The effective hole mass, effective electron mass, birefringence and volume per atom given below were computed for 7 crystals of space group P6_3mc at the PBE level, with VASP used for all runs.

```
crystal  hole mass (mₑ)  electron mass (mₑ)  birefringence, extraordinary less ordinary index  volume per atom (Å³)
Si2GeC3           0.578                 0.4                                            0.0520                 11.05
GeSiC2            0.534                 0.4                                            0.0735                 11.33
MgO               1.066                 0.3                                            0.0058                 12.20
MgS               0.769                 0.3                                            0.0075                 23.05
ScGa2N3           0.628                 0.2                                           -0.0276                 12.74
MgSe              0.563                 0.2                                            0.0093                 26.90
ZnS               0.398                 0.2                                            0.0103                 20.19
```

- Effective hole mass and birefringence run roughly against each other: the crystals with a larger effective hole mass mostly have a lower birefringence.
- A counterexample is given by Si2GeC3 and MgSe. Although Si2GeC3 has the larger effective hole mass (0.578 mₑ against 0.563 mₑ), a higher birefringence is obtained for it (0.0520 against 0.0093).
- The series MgO 0.0058, MgS 0.0075, MgSe 0.0093 differs only in one element, taken from successive rows of the same group. The birefringence rises steadily along it.
- In terms of birefringence, GeSiC2 comes out on top with 0.0735, and ScGa2N3 at the bottom with -0.0276.